**Crystals of space group I2_12_12_1 and their mean nearest-neighbour distance and formation energy**

Here we compare 12 crystals of space group I2_12_12_1. For each, the table gives the mean nearest-neighbour distance and formation energy. These were calculated with MACE-MPA-0, using MACE 0.3.16.

```
crystal   mean nearest-neighbour distance (Å)  formation energy (eV/atom)
LaTiNO2                                 2.089                     -2.8297
MgZnGeO4                                1.841                     -2.0763
LaTiSe2N                                2.397                     -1.4528
ZrHfSiN4                                1.842                     -1.3534
InCuSeS                                 2.410                     -0.4688
Zn2HgS3                                 2.439                     -0.4117
MgSiAsP                                 2.371                     -0.3713
SnSeS                                   2.481                     -0.3162
MgGeAsP                                 2.433                     -0.2880
GaCuAsBr                                2.428                     -0.2633
AlGaBiAs                                2.575                     -0.1418
ZnSiSbP                                 2.411                     -0.0869
```

Crystals with a higher formation energy mostly have a larger mean nearest-neighbour distance as well. This is a tendency, not a strict rule. Compare ZnSiSbP with SnSeS. The formation energy of ZnSiSbP is higher, -0.0869 eV/atom against -0.3162 eV/atom. But the mean nearest-neighbour distance of ZnSiSbP is smaller, 2.411 Å against 2.481 Å.

MgSiAsP and InCuSeS give another counterexample. Here MgSiAsP has a higher formation energy than InCuSeS, at -0.3713 eV/atom versus -0.4688 eV/atom. But the mean nearest-neighbour distance of MgSiAsP is smaller, at 2.371 Å versus 2.410 Å. The range of the mean nearest-neighbour distance runs from 1.841 Å for MgZnGeO4 to 2.575 Å for AlGaBiAs.